Poisson's ratio, band gap and minimum optical phonon frequency for a set of crystals of three elements

The table below lists the Poisson's ratio, band gap and minimum optical phonon frequency of 9 crystals of three elements, as calculated with PBEsol in VASP.

| crystal | Poisson's ratio | band gap (eV) | min. optical phonon at Γ (cm⁻¹) |
|---|---|---|---|
| SrPbSe2 (R-3m) | 0.263 | 1.37 | 56.1 |
| SiSnC2 (P-4m2) | 0.216 | 1.05 | 230.2 |
| BeSnP2 (I-42d) | 0.231 | 0.80 | 98.2 |
| Ti2WSi2 (P4/mbm) | 0.232 | 0.00 | 91.8 |
| AlCu2Ag2 (I4mm) | 0.366 | 0.00 | 96.0 |
| Cd2AsI (R3m) | 0.370 | 0.00 | 28.9 |
| CaFe2As2 (I4/mmm) | 0.235 | 0.00 | 157.8 |
| W2Si3Ge (P4mm) | 0.174 | 0.00 | 131.7 |
| W3Si4Ge2 (C2/m) | 0.174 | 0.00 | 144.6 |

The minimum optical phonon frequency and the Poisson's ratio are seen to move in opposite directions in most cases, so that crystals with a higher minimum optical phonon frequency tend to show a lower Poisson's ratio. If CaFe2As2 is compared with BeSnP2, the tendency is seen to be reversed. The minimum optical phonon frequency of CaFe2As2 (157.8 cm⁻¹) is higher than that of BeSnP2 (98.2 cm⁻¹), whereas its Poisson's ratio (0.235) is higher than that of BeSnP2 (0.231). The table may be divided into the 4 crystals that contain silicon and the others. The mean Poisson's ratio is 0.199 in the first group and 0.293 in the second.